The table lists work function, mean nearest-neighbour distance and surface energy for 18 films with (110) faces that contain molybdenum, calculated with PBE in Quantum ESPRESSO.

```
crystal       crystal structure    film  work function (eV)  mean nearest-neighbour distance (Å)  surface energy (J/m²)
MoB4(110)                  Immm   7.6 Å                5.01                                 1.83                  1.984
NiMo(110)                P4/nmm  11.1 Å                4.85                                 2.51                  2.197
Ta2W2Mo(110)               I4mm   6.8 Å                4.72                                 2.71                  3.021
NiMoSi(110)        half-Heusler   7.9 Å                4.69                                 2.38                  1.710
TaW2Mo2(110)             I4/mmm   6.8 Å                4.69                                 2.68                  3.106
WMo(110)              CsCl type  17.9 Å                4.68                                 2.71                  3.036
WMo3(110)                P4/mmm   9.0 Å                4.63                                 2.67                  2.961
CoMoSi(110)        half-Heusler   3.9 Å                4.59                                 2.26                  2.086
Ta2CoMo(110)            Heusler   8.9 Å                4.58                                 2.63                  2.505
Mo(110)                     bcc  15.7 Å                4.57                                 2.69                  2.835
TiNiWMo(110)              F-43m   4.4 Å                4.32                                 2.49                  2.244
WMo6(110)                  C2/m  13.0 Å                4.30                                 2.64                  3.026
TiMoSi4(110)               F222   8.2 Å                4.25                                 2.49                  2.290
Mo5As4(110)                I4/m   6.8 Å                4.19                                 2.56                  1.053
TaMo2(110)                 Fmmm   3.9 Å                4.18                                 2.50                  2.941
Mo6C5(110)                 C2/m   8.9 Å                4.06                                 2.01                  1.804
TiMo4(110)                 I4/m  10.0 Å                3.88                                 2.61                  3.118
MoN(110)                 I4/mmm   8.0 Å                3.83                                 2.01                  1.623
```

As a tendency, surface energy is higher in crystals whose mean nearest-neighbour distance is larger. Compare Mo(110) and TiMo4(110): mean nearest-neighbour distance 2.69 Å against 2.61 Å, surface energy 2.835 J/m² against 3.118 J/m². Here the larger mean nearest-neighbour distance comes with a surface energy that is lower. Mo5As4(110) and CoMoSi(110) form another exception: Mo5As4(110) has the larger mean nearest-neighbour distance (2.56 Å against 2.26 Å), yet its surface energy is lower (1.053 J/m² against 2.086 J/m²).